Crystals that contain oxygen, computed volume per atom, effective electron mass, formation energy and band gap

For 12 crystals that contain oxygen, the volume per atom, effective electron mass, formation energy and band gap were calculated with PBEsol using VASP. The results are collected in the following table.

| crystal | volume per atom (Å³) | electron mass (mₑ) | formation energy (eV/atom) | band gap (eV) |
|---|---|---|---|---|
| Ca3ZrSn2O9 (Cmmm) | 13.3 | 0.31 | −2.5562 | 2.680 |
| BaSrZrHfO6 (P4/mmm) | 14.2 | 0.51 | −3.4451 | 3.279 |
| Li3AlGa2O6 (P-31m) | 8.8 | 0.45 | −2.2507 | 4.466 |
| BaCa2Sn3O9 (P4/mmm) | 13.4 | 0.20 | −2.2408 | 1.300 |
| Li2CO3 (P2_1/m) | 10.2 | 1.62 | −1.9364 | 4.880 |
| BaMgSn2O6 (P4/mmm) | 13.3 | 0.19 | −1.9559 | 1.260 |
| BaCaSn2O6 (Pmm2) | 13.7 | 0.19 | −2.2552 | 1.118 |
| LiHf2BiO6 (I-42m) | 12.8 | 0.46 | −2.7079 | 2.294 |
| Zr2TiSnPb4O12 (I4mm) | 13.7 | 0.32 | −2.2545 | 2.316 |
| AlGaIn2O6 (Imm2) | 15.8 | 0.31 | −2.0137 | 2.158 |
| Cs2AsPH4O8 (Pm) | 15.0 | 0.61 | −1.6965 | 4.231 |
| RbCdH2I3O (Cc) | 29.8 | 0.30 | −1.1123 | 2.595 |

The band gap ranges from 1.118 eV for BaCaSn2O6 to 4.880 eV for Li2CO3. In most cases, a crystal with a larger band gap also has a larger effective electron mass.

Comparing Ca3ZrSn2O9 with LiHf2BiO6 gives a counterexample. The band gap is larger for Ca3ZrSn2O9 (2.680 eV against 2.294 eV), while the effective electron mass is smaller (0.31 mₑ against 0.46 mₑ). For the 5 entries that contain tin, the band gap averages 1.735 eV. The remaining entries average 3.415 eV.